Point defects in crystals that contain germanium: maximum gap near the Fermi level and defect formation energy

This table contains calculated maximum gap near the Fermi level and defect formation energy for 6 point defects in crystals that contain germanium. Method: PBEsol. Program: Quantum ESPRESSO.

| crystal | crystal structure | defect | max. gap near the Fermi level (eV) | defect formation energy (eV) |
|---|---|---|---|---|
| SiGeSn2C4 | P-4m2 | Ge-on-Si antisite, cell of 32 atoms | 1.21 | 1.10 |
| GeSnO4 | Pnc2 | O vacancy (next to 2 Ge and 1 Sn), cell of 23 atoms | 1.32 | 4.04 |
| SiGe5N8 | I-4 | Si-on-Ge antisite (site 2 of 2), cell of 28 atoms | 2.10 | -2.45 |
| NaTaGeO5 | C2/c | O vacancy (next to 1 Ge and 1 Ta), cell of 31 atoms | 2.72 | 3.69 |
| SiGeN2O | Cm | Si-on-Ge antisite, cell of 30 atoms | 3.67 | -2.75 |
| Si3GeO8 | P2/m | Si-on-Ge antisite, cell of 48 atoms | 3.95 | -3.27 |

The Ge-on-Si antisite in SiGeSn2C4 has the smallest maximum gap near the Fermi level in the table, at 1.21 eV. The largest maximum gap near the Fermi level, 3.95 eV, is found for the Si-on-Ge antisite in Si3GeO8. Where the maximum gap near the Fermi level is larger, the defect formation energy is mostly lower. The tendency does not hold in every case. Compare the O vacancy in GeSnO4 and the Ge-on-Si antisite in SiGeSn2C4: the former has the larger maximum gap near the Fermi level (1.32 eV against 1.21 eV), but its defect formation energy is higher (4.04 eV against 1.10 eV). All defects are in the neutral charge state, and their energies are given for exchange of atoms with the pure elements.